**Band gap, electron affinity, surface energy and ionisation energy for a set of films with (110) faces that contain iodine**

The following table collects the calculated band gap, electron affinity, surface energy and ionisation energy of 11 films with (110) faces that contain iodine. The calculations were carried out in VASP at the PBEsol level.

| crystal | crystal structure | film | band gap (eV) | electron affinity (eV) | surface energy (J/m²) | ionisation energy (eV) |
|---|---|---|---|---|---|---|
| Li3ICl2(110) | I4/mmm | 13.7 Å | 4.7 | 1.5 | 0.036 | 6.17 |
| Cs2NaScI6(110) | Fm-3m | 16.8 Å | 2.1 | 3.6 | 0.121 | 5.75 |
| NaI(110) | rock salt | 9.0 Å | 3.3 | 2.4 | 0.219 | 5.70 |
| Cs2SnI4Br2(110) | Imm2 | 19.8 Å | 0.4 | 5.2 | 0.057 | 5.66 |
| Sn2IF3(110) | Cmcm | 8.1 Å | 2.7 | 2.8 | 0.162 | 5.52 |
| Ag3IBr2(110) | I4/mmm | 5.8 Å | 1.3 | 4.2 | 0.136 | 5.51 |
| LiI(110) | rock salt | 6.3 Å | 3.2 | 2.2 | 0.271 | 5.49 |
| CsI(110) | rock salt | 10.8 Å | 3.6 | 1.6 | 0.150 | 5.20 |
| Cs3I2Br(110) | P4/mmm | 6.3 Å | 3.7 | 1.4 | 0.128 | 5.13 |
| RbI(110) | CsCl type | 12.3 Å | 3.2 | 1.8 | 0.138 | 4.97 |
| CuI(110) | zinc blende | 14.7 Å | 1.5 | 3.2 | 0.159 | 4.68 |

Crystals with a larger band gap tend to have a smaller electron affinity. The tendency does not hold for NaI(110) and RbI(110). With a band gap of 3.3 eV, NaI(110) exceeds RbI(110) (3.2 eV), but the electron affinity of NaI(110), 2.4 eV, is larger than that of RbI(110), 1.8 eV. The mean band gap is 1.8 eV over the 3 crystals that contain bromine and 3.0 eV over the remaining ones. With respect to the band gap, the extremes are Li3ICl2(110) at 4.7 eV and Cs2SnI4Br2(110) at 0.4 eV.